The data set covers 15 crystals of space group I-4m2. Their density and mean nearest-neighbour distance are computed values, from PET-MAD-S 1.6 calculations run in UPET 0.3.1. The column giving mean atomic mass is obtained from each formula and is not an outcome of the calculations.

\begin{tabular}{lrrr}
\hline
crystal & density (g/cm³) & mean nearest-neighbour distance (Å) & mean atomic mass (u) \\
\hline
GeBi2Te2Se2 & 6.8 & 2.9498 & 129.10 \\
Sc2GeTe2Se2 & 5.1 & 2.7933 & 82.24 \\
Hg3Te2Se & 7.7 & 2.7752 & 155.99 \\
SnAs2Se4 & 5.7 & 2.6833 & 83.49 \\
TiAlAgRu & 7.8 & 2.6478 & 70.95 \\
In5SbP4 & 5.0 & 2.5913 & 81.98 \\
Al2GaSb2P & 4.2 & 2.5392 & 66.36 \\
Be2Hg3Se4S & 6.9 & 2.4486 & 96.77 \\
ZnCd2S3 & 4.6 & 2.4461 & 64.40 \\
CaMgNCl & 2.8 & 2.2668 & 28.46 \\
Sc2AlInN4 & 5.4 & 2.1295 & 35.97 \\
Al3AsN2 & 3.7 & 2.0182 & 30.65 \\
Ga2InN3 & 6.5 & 1.9921 & 49.38 \\
Mg2Zn3O5 & 4.6 & 1.9709 & 32.47 \\
HfSi2SnO8 & 6.2 & 1.7045 & 40.11 \\
\hline
\end{tabular}

The values of density span from 2.8 g/cm³ (CaMgNCl) up to 7.8 g/cm³ (TiAlAgRu). Sorting the table by density shows that the mean atomic mass is mostly higher where the density is higher, though not in every case. The trend does not hold for Sc2AlInN4 and Al2GaSb2P. Although Sc2AlInN4 has the higher density of the two (5.4 g/cm³ versus 4.2 g/cm³), its mean atomic mass of 35.97 u is lower than that of Al2GaSb2P (66.36 u). With 26.02 Å³ per atom against 10.97 Å³, Al2GaSb2P is the less dense crystal, even though its atoms are heavier than those of Sc2AlInN4. Hg3Te2Se (7.7 g/cm³) and TiAlAgRu (7.8 g/cm³) are almost matched in density, yet their mean atomic mass differs noticeably, at 155.99 u and 70.95 u respectively. The mean density is 6.4 g/cm³ for the 5 crystals that contain selenium and 5.1 g/cm³ for those that do not.